### Comparison of bulk modulus, density of states near the Fermi level and mean nearest-neighbour distance across crystals that contain titanium

This page collects the bulk modulus, density of states near the Fermi level and mean nearest-neighbour distance of 11 crystals that contain titanium, as calculated with PBE+D3(BJ) in the unnamed code.

```
crystal,bulk modulus (GPa),DOS within 0.2 eV of the Fermi level (states/eV per atom),mean nearest-neighbour distance (Å)
TiPtS4 (P-3m1),48.81,0.201,2.406
Ti3SeS5 (P3m1),44.81,0.206,2.422
LiTi3S6 (P-3m1),53.59,0.360,2.422
TiNbS4 (P-6m2),54.47,0.532,2.447
TiSeS (C2/m),43.25,0.218,2.452
TiSeS (P-3m1),44.77,0.274,2.476
TiSnSe3S (Pm),33.40,0.266,2.543
TiSnSeS3 (P3m1),38.73,0.337,2.546
TiTeSe (P3m1),38.92,0.417,2.607
HfTiSe4 (P-3m1),38.57,0.202,2.608
TiGePTe2 (R3m),41.93,0.441,2.650
```

Of all the entries, TiNbS4 comes out with the highest bulk modulus (54.47 GPa) and TiSnSe3S with the lowest bulk modulus (33.40 GPa). A higher bulk modulus tends to go with a smaller mean nearest-neighbour distance, although not in every case.

Comparing TiGePTe2 and TiSnSe3S shows an exception. The bulk modulus is higher for TiGePTe2 (41.93 GPa) than for TiSnSe3S (33.40 GPa). The mean nearest-neighbour distance, however, is larger for TiGePTe2 (2.650 Å) than for TiSnSe3S (2.543 Å). Taking only the 7 crystals that contain selenium, the mean bulk modulus is 40.35 GPa. For the others it is 49.70 GPa.